With r2SCAN in VASP, the change in volume per atom, distance to the site's neighbours and maximum gap near the Fermi level were calculated for 8 point defects in crystals that contain indium. The table collects the results.

```
crystal     crystal structure                      defect  change in volume (%)  mean distance to neighbours (Å)  max. gap near the Fermi level (eV)
AlIn2Sb3                I-4m2  Te-doped, cell of 30 atoms                 1.642                           2.9365                               0.505
InS                      Pnnm                    6.25% Te                 0.824                           2.8286                               1.167
In5As2P3                 Imm2  Sn-doped, cell of 30 atoms                 1.144                           2.6324                               0.440
Ga3In3As5P               Pmm2  Cd-doped, cell of 24 atoms                −0.125                           2.5839                               0.375
InAlN2                   P3m1                     5.56% C                 0.522                           2.0715                               0.817
AlIn3N4                    Pm  Ga-doped, cell of 32 atoms                 0.571                           2.0039                               0.656
Al5InN6                  P3m1   O-doped, cell of 48 atoms                 0.496                           1.9790                               1.316
AlGaIn2N4                  Cm                      25% Si                −0.742                           1.7850                               1.159
```

At the top end of the change in volume per atom range stands Te-doped AlIn2Sb3 with 1.642 %. The bottom end is AlGaIn2N4 with 25% Si with −0.742 %. Sorting by change in volume per atom brings out a trend: the distance to the site's neighbours is mostly larger where the change in volume per atom is larger, even if not in every case. One exception is Ga-doped AlIn3N4: its change in volume per atom is larger than that of Cd-doped Ga3In3As5P (0.571 % against −0.125 %), yet its distance to the site's neighbours is smaller, at 2.0039 Å against 2.5839 Å. For the crystals that contain nitrogen, 4 in number, the mean change in volume per atom is 0.212 %. The rest come to 0.871 %.